## A survey of crystals of the CsCl type: computed maximum zone-centre phonon frequency without LO shift, lattice parameter a and density

Calculations with UPET at the PET-OMat-S level supply the maximum zone-centre phonon frequency without LO shift, lattice parameter a and density of the 8 crystals of the CsCl type assembled in the table.

| crystal | max. phonon at Γ, no LO shift (cm⁻¹) | a (Å) | density (g/cm³) |
|---|---|---|---|
| ZrOs | 171 | 3.284 | 13.2 |
| TiPt | 147 | 3.176 | 12.6 |
| ZrPb | 134 | 3.642 | 10.3 |
| ZrHf | 149 | 3.556 | 10.0 |
| AlAg | 187 | 3.224 | 6.7 |
| AlFe | 342 | 2.875 | 5.8 |
| DyMg | 212 | 3.780 | 5.7 |
| CeMg | 217 | 3.825 | 4.9 |

Of the crystals in the table, ZrOs has the highest density, at 13.2 g/cm³, while CeMg has the lowest, at 4.9 g/cm³. Taken together, the entries show the maximum zone-centre phonon frequency without LO shift falling as the density grows in most cases, so that a higher density mostly goes with a lower maximum zone-centre phonon frequency without LO shift. A counterexample is provided by ZrOs, whose density is higher than that of ZrPb (13.2 g/cm³ against 10.3 g/cm³) while its maximum zone-centre phonon frequency without LO shift is higher (171 cm⁻¹ against 134 cm⁻¹).